# Crystals that contain sodium: calculated band gaps

For 6 crystals that contain sodium we calculated the band gaps with BLYP, using SIESTA, and the results are collected in the table below. The crystal structures had been relaxed beforehand with PBE. The column of mean atomic masses is derived from the formulas, not from the calculations.

| crystal | structure | band gap (eV) | mean atomic mass (u) |
|---|---|---|---|
| NaMg2Ta3O10 | P4/mmm | 1.332 | 48 |
| NaCa2Ta3O10 | P4/mmm | 2.183 | 50 |
| NaTa3Zn2O10 | P4/mmm | 0.162 | 54 |
| NaSr2Ta3O10 | P4/mmm | 2.087 | 56 |
| Na2Ni3Pd3Ge4 | P6/mmm | 0.000 | 69 |
| NaLaZr2O6 | P4/mmm | 3.150 | 44 |

The band gap tends to run against the mean atomic mass, being smaller for most crystals whose mean atomic mass is higher. NaCa2Ta3O10 and NaMg2Ta3O10 run against this tendency. Although the mean atomic mass of NaCa2Ta3O10 is higher, 50 u as against 48 u, its band gap (2.183 eV) is larger than that of NaMg2Ta3O10 (1.332 eV). Across the table, the band gap ranges from 0.000 eV for Na2Ni3Pd3Ge4 to 3.150 eV for NaLaZr2O6. Going down the group in the series NaMg2Ta3O10 1.332 eV, NaCa2Ta3O10 2.183 eV, NaSr2Ta3O10 2.087 eV, the band gap does not change in one direction throughout.